# Distance to the site's neighbours, maximum gap near the Fermi level and change in volume per atom of selected point defects in crystals that contain titanium

All values below are calculated results, not measurements: distance to the site's neighbours, maximum gap near the Fermi level and change in volume per atom of 13 point defects in crystals that contain titanium, obtained with PBEsol using GPAW 26.7.0.

```
crystal,crystal structure,defect,mean distance to neighbours (Å),max. gap near the Fermi level (eV),change in volume (%)
TiSn3S8,R-3m,6.25% I,2.98,0.3,3.5
Mg2Ti3O8,P6_3mc,"Ag-doped, cell of 26 atoms",2.11,1.5,3.0
TiSnO4,F-43m,"Sb-doped, cell of 24 atoms",1.91,2.2,3.0
TiPtGe,half-Heusler,"Y-doped, cell of 24 atoms",2.70,0.8,2.8
TiSi2O6,C2,"Nb-doped, cell of 36 atoms",1.89,4.2,2.1
TiSiC2,P6_3mc,"Zr-doped, cell of 32 atoms",2.12,1.0,1.5
SrTiO3,I4/mcm,"Sn-doped, cell of 40 atoms",2.03,2.0,1.4
MgZrTiO5,Amm2,10% N,2.10,1.6,1.4
TiSiO4,F-43m,12.5% Ta,1.84,4.0,1.3
ZrTi3O8,C222,"Ta-doped, cell of 36 atoms",1.98,2.4,1.2
Cs2TiF6,P-3m1,8.33% O,1.91,2.8,1.0
HfTi3O8,Cmmm,6.25% N,2.03,1.6,0.8
TiO2,I4_1/amd,"10% V, +0.75% biaxial strain in the (001) plane",1.92,1.6,-0.6
```

The largest distance to the site's neighbours in the table belongs to TiSn3S8 with 6.25% I (2.98 Å), the smallest to TiSiO4 with 12.5% Ta (1.84 Å). Sorting by maximum gap near the Fermi level roughly reverses the order by distance to the site's neighbours, with a larger maximum gap near the Fermi level usually meaning a smaller distance to the site's neighbours.

Compare Sn-doped SrTiO3 with TiO2 with 10% V: maximum gap near the Fermi level 2.0 eV against 1.6 eV, so Sn-doped SrTiO3 has the larger maximum gap near the Fermi level. Its distance to the site's neighbours, 2.03 Å, is still larger than the 1.92 Å of TiO2 with 10% V. Splitting the table, the 9 crystals that contain oxygen average 1.98 Å in distance to the site's neighbours, against 2.43 Å for all others.